### Calculated mean nearest-neighbour distance and effective electron mass of crystals of space group P-6m2

Here we give the mean nearest-neighbour distance and effective electron mass of 6 crystals of space group P-6m2. The values come from PBEsol calculations in Quantum ESPRESSO. The mean atomic mass comes from the formula alone, not from the calculations.

| crystal | mean atomic mass (u) | mean nearest-neighbour distance (Å) | electron mass (mₑ) |
|---|---|---|---|
| Al2GaInO6 | 33 | 1.973 | 0.268 |
| Ba2TlPCl2 | 97 | 3.175 | 0.353 |
| Mg3SeS2 | 36 | 2.625 | 0.476 |
| CsSr2AsCl2 | 76 | 3.168 | 0.263 |
| Sc2GaInO6 | 37 | 2.028 | 0.397 |
| LiInO2 | 38 | 2.085 | 0.173 |

- Ba2TlPCl2 has the largest mean nearest-neighbour distance in the table, 3.175 Å. Al2GaInO6 has the smallest, 1.973 Å.
- In most cases, a crystal with a higher mean atomic mass also has a larger mean nearest-neighbour distance. This is a tendency, not a law.
- Mg3SeS2 and Sc2GaInO6 are a counterexample. With 37 u against 36 u, Sc2GaInO6 has the higher mean atomic mass. But its mean nearest-neighbour distance is smaller: 2.028 Å, against 2.625 Å for Mg3SeS2.